Calculated maximum zone-centre phonon frequency without LO shift, basal-plane phonon-limited hole mobility at 300 K and minimum direct gap of crystals that contain indium

The table below lists the maximum zone-centre phonon frequency without LO shift, basal-plane phonon-limited hole mobility at 300 K and minimum direct gap of 9 crystals that contain indium, calculated with r2SCAN in VASP 6.6.1. For the mobility, the bands were fitted to HSE06 in VASP, and the electron–phonon couplings come from a GGA in Quantum ESPRESSO.

```
crystal     structure  max. phonon at Γ, no LO shift (cm⁻¹)  basal-plane phonon-limited hole mobility at 300 K (cm²/(V s))  minimum direct gap (eV)
Al2InP3         I-4m2                                 439.6                                                          178.9                      2.1
Al3InN4          P3m1                                 836.1                                                           36.9                      1.8
Al2InAs3        I-4m2                                 377.5                                                          318.9                      1.6
AlGaInP3         P3m1                                 438.5                                                          207.3                      1.5
Al2InSb3        I-4m2                                 328.8                                                          577.6                      1.2
InCdPS            R3m                                 316.4                                                          134.1                      1.1
AlGa2InAs4      P-4m2                                 373.1                                                          359.2                      0.9
YSc2InN4         P4mm                                 622.1                                                          173.3                      0.8
AlIn2Sb3         P3m1                                 313.8                                                         1189.2                      0.5
```

In most cases a crystal with a higher basal-plane phonon-limited hole mobility at 300 K than another has a lower maximum zone-centre phonon frequency without LO shift. An exception is Al2InAs3: its basal-plane phonon-limited hole mobility at 300 K is higher than that of InCdPS (318.9 cm²/(V s) against 134.1 cm²/(V s)), yet its maximum zone-centre phonon frequency without LO shift is higher (377.5 cm⁻¹ against 316.4 cm⁻¹). The highest basal-plane phonon-limited hole mobility at 300 K in the table belongs to AlIn2Sb3 (1189.2 cm²/(V s)), the lowest to Al3InN4 (36.9 cm²/(V s)). Keep in mind that such calculations cannot show whether every one of these crystals can be made, and some are known only on paper.